# Calculated formation energy, density and volume per atom for crystals of space group I4mm

For 8 crystals of space group I4mm, we calculated the formation energy, density and volume per atom with SevenNet-0 in SevenNet 0.13.0, and the results are listed in the table. One column is not a result of the calculations at all: the mean atomic mass is given by the formula.

| crystal | formation energy (eV/atom) | density (g/cm³) | mean atomic mass (u) | volume per atom (Å³) |
|---|---|---|---|---|
| LuMgScO4 | -2.97 | 6.4 | 44.03 | 11.4 |
| Zr3HfPb4O12 | -2.49 | 8.1 | 73.65 | 15.1 |
| HfSnPb2O6 | -2.02 | 9.4 | 80.76 | 14.3 |
| ZrHf2CN2 | -1.54 | 11.1 | 81.37 | 12.2 |
| K2ReICl5 | -1.26 | 3.3 | 63.17 | 31.7 |
| LaRhSi3 | -0.85 | 5.9 | 65.22 | 18.2 |
| ScIrSi3 | -0.69 | 6.6 | 64.29 | 16.1 |
| In2Ni3Pd | -0.12 | 9.0 | 85.36 | 15.7 |

- The highest formation energy in the table belongs to In2Ni3Pd, at -0.12 eV/atom, and the lowest to LuMgScO4, at -2.97 eV/atom.
- A higher formation energy usually goes with a larger volume per atom in this table. This is a tendency, and it has exceptions.
- A counterexample is In2Ni3Pd, which has a higher formation energy than K2ReICl5 (-0.12 eV/atom against -1.26 eV/atom) and still a volume per atom that is smaller (15.7 Å³ against 31.7 Å³).
- Among the crystals that contain oxygen, of which there are 3, the formation energy averages -2.49 eV/atom. The rest of the table averages -0.89 eV/atom.